### Table of electron affinity, minimum direct gap and ionisation energy: films that contain sulfur

The table gives electron affinity, minimum direct gap and ionisation energy for 10 films that contain sulfur, calculated with PBE in VASP. The structures used here were relaxed in advance at the PBEsol level.

```
crystal         crystal structure    film  electron affinity (eV)  minimum direct gap (eV)  ionisation energy (eV)
ZnS(11-20)               wurtzite   3.8 Å                     3.1                     3.19                    6.26
KBiS2(11-20)                 R-3m  12.3 Å                     2.6                     1.87                    4.43
CuAgS(100)                   Cmcm   5.9 Å                     3.7                     1.69                    5.40
CdS(10-10)               wurtzite  14.3 Å                     4.5                     1.44                    5.90
NaLiS2(010)                  C2/m   6.9 Å                     3.6                     1.19                    4.52
CdHg2S3(11-20)               P3m1   8.3 Å                     4.6                     1.04                    5.65
PbS(001)                rock salt  17.7 Å                     3.3                     1.00                    4.33
Al2CS(11-20)                 P3m1   5.2 Å                     3.7                     0.81                    4.51
SnSeS(110)                   Imma   8.0 Å                     5.0                     0.74                    5.78
HgS(10-10)                 P6_3mc   7.2 Å                     4.6                     0.42                    5.02
```

Of the crystals listed, ZnS(11-20) has the largest minimum direct gap (3.19 eV). The smallest belongs to HgS(10-10) (0.42 eV). Broadly, as the minimum direct gap rises here, the electron affinity falls. CdS(10-10) and PbS(001) are an exception. The minimum direct gap of CdS(10-10), 1.44 eV, exceeds that of PbS(001), 1.00 eV, yet the electron affinity of CdS(10-10) is larger: 4.5 eV against 3.3 eV.